The table below lists the calculated effective electron mass and minimum direct gap of 8 crystals that contain sulfur. All values were obtained with r2SCAN in VASP. Before these calculations, the structures had been relaxed with LDA.

| crystal | structure | electron mass (mₑ) | minimum direct gap (eV) |
|---|---|---|---|
| Li2SO | P6_3mc | 0.57 | 0.31 |
| Sc2SeS2 | I-4m2 | 0.29 | 0.83 |
| ZrTiCd2S2O4 | I4mm | 0.38 | 1.47 |
| SrSnS2 | P2_1/c | 0.31 | 1.53 |
| Mg6ZnCdS8 | Cmmm | 0.34 | 1.53 |
| BaSnS2 | P2_1/c | 0.74 | 2.14 |
| Ge4SN4O | Cm | 0.29 | 3.30 |
| Sr2ZrSnS2O4 | I4/m | 0.39 | 3.54 |

No clear connection between the minimum direct gap and the effective electron mass emerges from these values.